## How crystals of three elements compare in c-axis lattice thermal conductivity at 300 K, elastic constant C33 and elastic constant C13

Using UPET and PET-OMat-S, we calculated the c-axis lattice thermal conductivity at 300 K, elastic constant C33 and elastic constant C13 for 14 crystals of three elements, and the table shows the results.

| crystal | c-axis lattice thermal conductivity at 300 K (W/(m K)) | C33 (GPa) | C13 (GPa) |
|---|---|---|---|
| Al4Sb3As (P3m1) | 18.48 | 110.51 | 24.1 |
| BaCd2P2 (P-3m1) | 3.21 | 84.17 | 29.1 |
| Al7As6P (R3m) | 38.74 | 139.84 | 34.0 |
| Al2InP3 (P3m1) | 17.86 | 148.70 | 38.9 |
| In3AsP2 (P-4m2) | 22.50 | 79.48 | 41.2 |
| Zn3TeS2 (I-4m2) | 6.92 | 78.48 | 44.7 |
| Al2In3P5 (I-4m2) | 13.84 | 98.61 | 51.1 |
| Ga2InP3 (I-4m2) | 32.41 | 109.02 | 51.3 |
| Ga2InN3 (P3m1) | 52.97 | 322.23 | 69.4 |
| Mg3Zn2O5 (R-3m) | 4.77 | 302.46 | 76.8 |
| MgGeO3 (R-3) | 10.58 | 266.74 | 76.9 |
| GaBO3 (R-3c) | 13.61 | 248.65 | 81.6 |
| ScInN2 (P-4m2) | 39.05 | 161.91 | 103.4 |
| AlIn2N3 (I-4m2) | 46.20 | 187.52 | 112.7 |

No crystal in the table exceeds the c-axis lattice thermal conductivity at 300 K of Ga2InN3, at 52.97 W/(m K), and none falls below that of BaCd2P2, at 3.21 W/(m K). Sorting the crystals by c-axis lattice thermal conductivity at 300 K does not bring any clear order to their elastic constants C13. Al7As6P and ScInN2 have nearly the same c-axis lattice thermal conductivity at 300 K, 38.74 W/(m K) and 39.05 W/(m K), but clearly different elastic constants C13: 34.0 GPa against 103.4 GPa.